Each of the 9 point defects in crystals that contain tantalum in the table was calculated with r2SCAN in the unnamed code, and the table gives the resulting distance to the site's neighbours, density of states near the Fermi level and change in volume per atom.

| crystal | crystal structure | defect | mean distance to neighbours (Å) | DOS within 0.4 eV of the Fermi level (states/eV per atom) | change in volume (%) |
|---|---|---|---|---|---|
| TaN | WC type | Mo-doped, cell of 36 atoms | 2.2221 | 0.08 | -0.4 |
| ScTaC2 | R-3m | B-doped, cell of 28 atoms | 2.3168 | 0.18 | 0.8 |
| Ta3Nb2N5 | Amm2 | 20% S | 2.4962 | 0.22 | 9.0 |
| TaC | rock salt | Zn-doped, cell of 54 atoms | 2.2544 | 0.28 | 0.0 |
| Ta3Mo3N4 | P4mm | 5% O | 2.2507 | 0.30 | 0.1 |
| TaMo3N4 | P-3m1 | In-doped, cell of 32 atoms | 2.3578 | 0.32 | 1.9 |
| TiTaNbC3 | P3m1 | V-doped, cell of 24 atoms | 2.1705 | 0.34 | -1.6 |
| Ti4TaAl2C3 | R3m | S-doped, cell of 40 atoms | 2.2710 | 0.35 | 1.4 |
| TaCr2 | cubic Laves | Mo-doped, cell of 24 atoms | 2.5048 | 0.96 | 1.6 |

In density of states near the Fermi level, the table spans from Mo-doped TaN, at 0.08 states/eV per atom, up to Mo-doped TaCr2, at 0.96 states/eV per atom. Knowing the density of states near the Fermi level of a crystal in this set says little about its distance to the site's neighbours.